For 11 crystals of space group I4_1/amd, this entry gives longitudinal speed of sound and density of states near the Fermi level as obtained from PBEsol calculations in VASP.

| crystal | longitudinal speed of sound (km/s) | DOS within 0.2 eV of the Fermi level (states/eV per atom) |
|---|---|---|
| CrB | 10.050 | 0.52 |
| LiTiO2 | 9.310 | 0.30 |
| MoB | 8.431 | 0.33 |
| Si | 7.795 | 0.36 |
| CaSi2 | 6.484 | 0.26 |
| WB | 6.438 | 0.31 |
| SrSi2 | 5.629 | 0.27 |
| Ge | 4.536 | 0.39 |
| Ge2Sn | 4.272 | 0.08 |
| AlAg | 4.192 | 0.35 |
| LiAg | 3.619 | 0.32 |

The longitudinal speed of sound gives little guide to the density of states near the Fermi level here. Replacing one element by the next in its group lowers the longitudinal speed of sound at each step: CrB 10.050 km/s, MoB 8.431 km/s, WB 6.438 km/s. Split by whether they contain boron, the crystals give mean longitudinal speeds of sound of 8.306 km/s for the 3 that do and 5.730 km/s for the others. Ge2Sn and AlAg have nearly the same longitudinal speed of sound, 4.272 km/s and 4.192 km/s, but clearly different densities of states near the Fermi level, 0.08 states/eV per atom and 0.35 states/eV per atom.